The table lists density and elastic constant C13 for 16 crystals of space group P4/mmm, calculated at the PET-MAD-S 1.6 level with UPET 0.3.1.

```json
[
  {"crystal": "Ba2TiMoO6", "density (g/cm³)": 6.6, "C13 (GPa)": 101.4},
  {"crystal": "CaMgH4", "density (g/cm³)": 1.8, "C13 (GPa)": 11.3},
  {"crystal": "K2CuBiF6", "density (g/cm³)": 4.3, "C13 (GPa)": 24.0},
  {"crystal": "Cd3PtTeSe3", "density (g/cm³)": 8.2, "C13 (GPa)": 41.2},
  {"crystal": "Zn4Sb2S", "density (g/cm³)": 5.6, "C13 (GPa)": 34.5},
  {"crystal": "HgGeTeS", "density (g/cm³)": 7.3, "C13 (GPa)": 28.9},
  {"crystal": "TiNbAl6", "density (g/cm³)": 4.0, "C13 (GPa)": 46.6},
  {"crystal": "Cs2LiInI6", "density (g/cm³)": 4.5, "C13 (GPa)": 5.0},
  {"crystal": "NbVC2", "density (g/cm³)": 6.8, "C13 (GPa)": 92.3},
  {"crystal": "Mg2SnPCl3", "density (g/cm³)": 3.2, "C13 (GPa)": 22.0},
  {"crystal": "NbAu3", "density (g/cm³)": 16.0, "C13 (GPa)": 106.3},
  {"crystal": "VGaPb2O6", "density (g/cm³)": 9.0, "C13 (GPa)": 122.3},
  {"crystal": "NbPtRh2", "density (g/cm³)": 13.9, "C13 (GPa)": 175.8},
  {"crystal": "Rb2AgBiCl6", "density (g/cm³)": 3.6, "C13 (GPa)": 11.0},
  {"crystal": "RbNaMg2F6", "density (g/cm³)": 3.6, "C13 (GPa)": 41.3},
  {"crystal": "CsBr2Cl", "density (g/cm³)": 2.8, "C13 (GPa)": 1.9}
]
```

NbAu3 has the highest density (16.0 g/cm³), CaMgH4 the lowest (1.8 g/cm³). Elastic constant C13 and density tend to increase together across the table. One departure: TiNbAl6 exceeds HgGeTeS in elastic constant C13 (46.6 GPa against 28.9 GPa), while its density of 4.0 g/cm³ is lower than the 7.3 g/cm³ of HgGeTeS. RbNaMg2F6 and Cs2LiInI6 also deviate, since RbNaMg2F6 has the higher elastic constant C13 (41.3 GPa vs. 5.0 GPa) but the lower density (3.6 g/cm³ vs. 4.5 g/cm³). Averaged over the 4 crystals that contain niobium, the density is 10.2 g/cm³. The remaining crystals average 5.0 g/cm³.